**Calculated mean nearest-neighbour distance, layer spacing and energy above the bulk of sheets that contain lithium**

The table below gives the mean nearest-neighbour distance, layer spacing and energy above the bulk of 8 sheets that contain lithium, which I calculated with MACE-MPA-0+D3(BJ) in MACE 0.3.16.

```
crystal,form,mean nearest-neighbour distance (Å),layer spacing (Å),energy above the bulk (J/m²)
LiSbSe2,2 layers,2.672,11.723,0.65
NaLiNb2Br12,2 layers,2.568,9.891,0.30
Li4I2O,3 layers,2.220,7.578,0.50
Li2TeO3,2 layers,1.902,6.506,0.39
LiHf2CuSe5,2 layers,2.559,6.303,0.68
LiAuI4,2 layers,2.709,6.280,0.28
Li2ReCl6,2 layers,2.414,5.946,0.20
LiBiBr2Cl2,2 layers,2.645,4.985,0.20
```

LiAuI4 has the largest mean nearest-neighbour distance in the table, at 2.709 Å, and Li2TeO3 the smallest, at 1.902 Å. I see no clear relation between energy above the bulk and mean nearest-neighbour distance in this table.